We calculated the Debye temperature, elastic constant C11 and mean nearest-neighbour distance of 16 crystals that contain niobium. The method was PET-OMat-S. The calculations ran in UPET. The mean atomic mass was not calculated. It is taken from the formula.

```
crystal             mean atomic mass (u)  elastic Debye temperature (K)  C11 (GPa)  mean nearest-neighbour distance (Å)
Ti2NbMoC4 (R3m)                     41.6                         766.83      498.5                                2.186
Ti4NbCrN6 (P-3m1)                   35.0                         736.75      438.7                                2.117
NbAlC2 (R-3m)                       36.0                         725.42      474.0                                2.192
NbAlCN (P4/mmm)                     36.5                         705.73      471.2                                2.184
Ta2Nb2VN5 (P-6m2)                   66.9                         674.46      605.6                                2.200
NbSi2 (P6_422)                      49.7                         629.09      321.3                                2.593
NbVC2 (P-6)                         42.0                         581.43      319.5                                2.063
Hf2Nb2VN5 (I4/mmm)                  66.4                         526.39      417.3                                2.152
NbCo2Rh (P4/mmm)                    78.4                         497.69      339.8                                2.635
Hf2TaNbCN3 (P4mm)                   85.6                         497.40      441.6                                2.190
HfNbRuN3 (P3m1)                     69.1                         485.43      479.9                                2.173
HfNb4C3 (P6_3/mmc)                  73.3                         393.89      333.9                                2.330
TiNbCo2 (P4/mmm)                    64.7                         393.15      262.2                                2.557
Ta2NbMo3 (P4/mmm)                  123.8                         286.28      343.8                                2.798
Nb8Ru (I4/mmm)                      93.8                         267.62      276.8                                2.815
Zr3Nb3SnSb (R3)                     99.1                         225.11      152.1                                2.811
```

- Ta2Nb2VN5 has the highest elastic constant C11, with 605.6 GPa. Zr3Nb3SnSb has the lowest, with 152.1 GPa.
- Crystals with a higher Debye temperature mostly have a higher elastic constant C11 as well.
- Compare NbSi2 with HfNbRuN3. NbSi2 has a Debye temperature of 629.09 K, HfNbRuN3 one of 485.43 K. Still, NbSi2 has a lower elastic constant C11, with 321.3 GPa against 479.9 GPa.
- 6 crystals in the table contain nitrogen. Their mean elastic constant C11 is 475.7 GPa. The mean for the others is 332.2 GPa.